Crystals that contain strontium: maximum atomic spin moment, density and formation energy

The table below lists 7 crystals that contain strontium with their maximum atomic spin moment, density and formation energy, all calculated with PBEsol in the unnamed plane-wave code.

| crystal | structure | max. spin moment of an atom (μB) | density (g/cm³) | formation energy (eV/atom) |
|---|---|---|---|---|
| Sr2CrHgS4 | P4/mmm | 2.80 | 4.32 | −1.14 |
| Sr2CoTeO6 | I4/m | 2.41 | 6.15 | −1.90 |
| Sr2CoCu2S2O2 | I4/mmm | 1.56 | 5.67 | −1.40 |
| Sr2GaOsO6 | Fm-3m | 1.18 | 7.42 | −2.10 |
| Sr2TiRuO6 | Fm-3m | 1.12 | 5.90 | −2.59 |
| Sr3ZrRuO7 | I4mm | 1.03 | 5.68 | −2.63 |
| SrYCoO4 | Cmmm | 0.22 | 6.09 | −2.49 |

Of all the crystals listed, Sr2CrHgS4 has the highest formation energy at −1.14 eV/atom, while Sr3ZrRuO7 has the lowest at −2.63 eV/atom. Broadly speaking, the crystals whose formation energy is higher are also the ones whose maximum atomic spin moment is larger. One exception is Sr2CoCu2S2O2 compared with Sr2CoTeO6: Sr2CoCu2S2O2 has the higher formation energy of the two (−1.40 eV/atom against −1.90 eV/atom), yet its maximum atomic spin moment is smaller (1.56 μB against 2.41 μB).